## Defect formation energy, gap between filled and empty levels and outward shift of the neighbours for a set of selenium vacancies

The table below lists the defect formation energy, gap between filled and empty levels and outward shift of the neighbours of 7 selenium vacancies, as calculated with PBE+D3(BJ) in GPAW 26.7.0.

| crystal | crystal structure | defect | defect formation energy (eV) | gap between filled and empty levels (eV) | mean outward shift of neighbours (Å) |
|---|---|---|---|---|---|
| Ga8Se7S | P3m1 | Se vacancy (site 4 of 7), cell of 47 atoms | 2.77 | 0.4 | -0.38 |
| Ga7InSe8 | P3m1 | Se vacancy (site 1 of 8), cell of 47 atoms | 2.94 | 0.3 | -0.34 |
| Ga4Se3S | Imm2 | Se vacancy (site 1 of 3), cell of 31 atoms | 2.91 | 0.3 | -0.09 |
| W3MoSe6S2 | P3m1 | Se vacancy (site 6 of 6), cell of 35 atoms | 3.01 | 0.3 | -0.08 |
| W2SeS3 | P-3m1 | Se vacancy, cell of 35 atoms | 2.72 | 0.3 | -0.06 |
| Mo4TeSe7 | Pm | Se vacancy (site 5 of 7), cell of 23 atoms | 3.27 | 0.2 | -0.04 |
| WMoSe3S | P3m1 | Se vacancy (site 1 of 3), cell of 23 atoms | 3.08 | 0.0 | -0.03 |

A tendency can be seen in the table: where the outward shift of the neighbours is larger, the gap between filled and empty levels is usually smaller. The defects are neutral, and their energies are given for atoms exchanged with the pure elements.